# Change in volume per atom and distance to the site's neighbours in point defects in crystals that contain selenium, computed values

Here you find calculated change in volume per atom and distance to the site's neighbours for 9 point defects in crystals that contain selenium. The method is rSCAN, and the program is VASP.

| crystal | crystal structure | defect | change in volume (%) | mean distance to neighbours (Å) |
|---|---|---|---|---|
| Li4SeS | R-3m | 25% As | 2.8 | 2.5947 |
| Cu2SeO | P-4m2 | 25% F | 2.1 | 2.0893 |
| MgCd6Te6Se | Cm | 8.33% In | 1.3 | 2.8586 |
| Mg3PbTe2Se2 | R3m | Ag-doped, cell of 32 atoms | 0.0 | 2.9126 |
| CdSe | wurtzite | As-doped, cell of 36 atoms | -0.1 | 2.5966 |
| GaInSe2 | P4/mmm | 25% Si | -0.4 | 2.7671 |
| PdSe2 | Pa-3 | As-doped, cell of 24 atoms | -0.6 | 2.5139 |
| Cd4Te3Se | P-43m | P-doped, cell of 32 atoms | -1.0 | 2.5132 |
| PbSe2 | I4/mcm | 25% V | -7.9 | 2.8392 |

The distance to the site's neighbours is largest for Ag-doped Mg3PbTe2Se2 (2.9126 Å) and smallest for Cu2SeO with 25% F (2.0893 Å). Plot change in volume per atom against distance to the site's neighbours for these crystals. The points show no clear pattern. Similar distance to the site's neighbours does not mean similar change in volume per atom. MgCd6Te6Se with 8.33% In has 2.8586 Å and PbSe2 with 25% V has 2.8392 Å. But the change in volume per atom is 1.3 % for MgCd6Te6Se with 8.33% In and -7.9 % for PbSe2 with 25% V.